This brief covers 6 crystals of space group I4/mmm that contain nitrogen. Their lattice parameter a and minimum direct gap, as listed in the table, were calculated with optB86b-vdW in VASP 6.6.1.

| crystal | a (Å) | minimum direct gap (eV) |
|---|---|---|
| Li2GeN2 | 3.74 | 2.17 |
| Li2SiN2 | 3.68 | 1.67 |
| Li2CN2 | 3.66 | 3.62 |
| Sc3In2N5 | 3.23 | 0.37 |
| Sc3Ga2N5 | 3.15 | 0.23 |
| Sc2AlN3 | 3.11 | 0.38 |

A larger minimum direct gap is, for the most part, accompanied by a larger lattice parameter a. The tendency does not hold for Li2CN2 and Li2GeN2. Although Li2CN2 has a larger minimum direct gap (3.62 eV, against 2.17 eV for Li2GeN2), its lattice parameter a of 3.66 Å is smaller than the 3.74 Å of Li2GeN2. In terms of lattice parameter a, Li2GeN2 (3.74 Å) and Sc2AlN3 (3.11 Å) mark the two ends of the range.